We calculated the minimum direct gaps of 19 crystals that contain silicon with LDA, using PySCF 2.15.1, and the results are listed below. Before running these calculations, we relaxed all structures with r2SCAN. The mean atomic mass does not come out of the calculations but follows from the chemical formula.

```
crystal     structure  mean atomic mass (u)  minimum direct gap (eV)
SiSn             Pnnm                    73                    0.203
Si3Sn          Pmn2_1                    51                    0.284
Ru2SiGe          P2_1                    76                    0.293
SiGe5            P3m1                    65                    0.298
SiGe             Pnnm                    50                    0.456
Zr2Si3C5         P3m1                    33                    0.831
Si11Ge           P3m1                    32                    0.870
Si5Ge           P-3m1                    36                    1.018
SiSe2          P3_221                    62                    1.751
SiSn3C4         P-43m                    54                    1.896
SiC              Pnnm                    20                    2.123
SiS2           P3_221                    31                    2.525
SiC          P4_2/mnm                    20                    2.795
SiC              P3m1                    20                    3.128
Si3N4           Fd-3m                    20                    3.296
SiC            P6_3mc                    20                    3.392
SiC          wurtzite                    20                    3.931
SiC       zinc blende                    20                    4.575
SiO2           P3_221                    20                    5.979
```

SiO2 comes out on top in minimum direct gap, at 5.979 eV, while SiSn sits at the bottom with 0.203 eV. If you compare pairs of crystals, the one with the higher mean atomic mass mostly has the smaller minimum direct gap. An example that breaks the pattern: SiSn3C4 (mean atomic mass 54 u, minimum direct gap 1.896 eV) and Zr2Si3C5 (mean atomic mass 33 u, minimum direct gap 0.831 eV). Although the mean atomic mass of SiSn3C4 is higher, its minimum direct gap is larger.